For 12 crystals that contain sulfur, we calculated the band gaps with G0W0@LDA, using ABINIT 10.8.3, and collect the results here. All crystal structures used here come from an earlier relaxation with PBE+D3(BJ). Unlike the other columns, the mean atomic mass follows directly from the formula.

<table>
<tr><th>crystal</th><th>structure</th><th>band gap (eV)</th><th>mean atomic mass (u)</th></tr>
<tr><td>WSeS</td><td>P-6m2</td><td>1.230</td><td>98.29</td></tr>
<tr><td>Sn2Se3S</td><td>Pm</td><td>0.880</td><td>84.40</td></tr>
<tr><td>PtSnS4</td><td>P3m1</td><td>1.246</td><td>73.67</td></tr>
<tr><td>InS</td><td>C2/m</td><td>1.347</td><td>73.44</td></tr>
<tr><td>ZrHfS4</td><td>P-3m1</td><td>1.609</td><td>66.33</td></tr>
<tr><td>In2S3</td><td>P-3m1</td><td>1.240</td><td>65.16</td></tr>
<tr><td>SnS2</td><td>I-42d</td><td>2.623</td><td>60.94</td></tr>
<tr><td>SnS2</td><td>P6_3mc</td><td>1.903</td><td>60.94</td></tr>
<tr><td>MoSnS4</td><td>P-6m2</td><td>0.436</td><td>57.15</td></tr>
<tr><td>ZrSnS4</td><td>P-3m1</td><td>1.632</td><td>56.36</td></tr>
<tr><td>SiS2</td><td>Ibam</td><td>4.252</td><td>30.74</td></tr>
<tr><td>SiS2</td><td>I-42d</td><td>4.098</td><td>30.74</td></tr>
</table>

Broadly, a higher mean atomic mass goes with a smaller band gap in this set. Compare InS and MoSnS4: InS has the higher mean atomic mass, 73.44 u against 57.15 u, yet its band gap of 1.347 eV is larger than the 0.436 eV found for MoSnS4. The largest band gap in the table belongs to SiS2 (Ibam) (4.252 eV), the smallest to MoSnS4 (0.436 eV).